Maximum atomic spin moment and maximum gap near the Fermi level of point defects in crystals that contain oxygen

This table records the calculated maximum atomic spin moment and maximum gap near the Fermi level for 15 point defects in crystals that contain oxygen. All calculations were done with revPBE in GPAW 26.7.0. The crystal structures had been relaxed beforehand with PBE.

| crystal | crystal structure | defect | max. spin moment of an atom (μB) | max. gap near the Fermi level (eV) |
|---|---|---|---|---|
| Li3PO4 | Pmn2_1 | Si-doped, cell of 32 atoms | 0.13 | 5.935 |
| KBe2BO3F2 | R32 | Be vacancy, cell of 35 atoms | 0.25 | 5.852 |
| LuScSi2O7 | C2 | F-doped, cell of 33 atoms | 0.31 | 4.724 |
| HfO2 | P4_2/nmc | Ta-doped, cell of 24 atoms | 0.70 | 3.842 |
| AlGaO3 | C2/m | Ga vacancy, cell of 29 atoms | 0.36 | 3.319 |
| Hf2SiGeO8 | I-4 | Ta-doped, cell of 24 atoms | 0.71 | 3.141 |
| SiO2 | C2 | P-doped, cell of 24 atoms | 0.31 | 2.911 |
| Li2ZrTeO6 | R3 | Nb-doped, cell of 40 atoms | 0.10 | 2.775 |
| Ba3ZrSnO7 | I4mm | Ba vacancy (site 1 of 3), cell of 23 atoms | 0.17 | 2.721 |
| Sr2CaO3 | P-3m1 | 8.33% N, −2.4% biaxial strain in the (0001) plane | 0.27 | 2.520 |
| SnSiO4 | P2 | 4.17% N | 0.28 | 1.795 |
| InHO2 | Pmn2_1 | Zn-doped, cell of 32 atoms | 0.11 | 1.742 |
| SrTiO3 | cubic perovskite | Ti-on-Sr antisite, cell of 40 atoms | 1.40 | 1.716 |
| Be4TeO7 | F-43m | Be vacancy, cell of 47 atoms | 0.18 | 0.935 |
| Ti3NiO6 | R3 | Co-doped, cell of 40 atoms | 2.08 | 0.422 |

The largest maximum atomic spin moment in the table was found for Co-doped Ti3NiO6 (2.08 μB), the smallest maximum atomic spin moment for Nb-doped Li2ZrTeO6 (0.10 μB). The maximum atomic spin moment did not follow the maximum gap near the Fermi level in any clear way across these crystals. A nearly equal maximum gap near the Fermi level did not mean a similar maximum atomic spin moment: Zn-doped InHO2 (1.742 eV) and the Ti-on-Sr antisite in SrTiO3 (1.716 eV) gave a maximum atomic spin moment of 0.11 μB and 1.40 μB, respectively.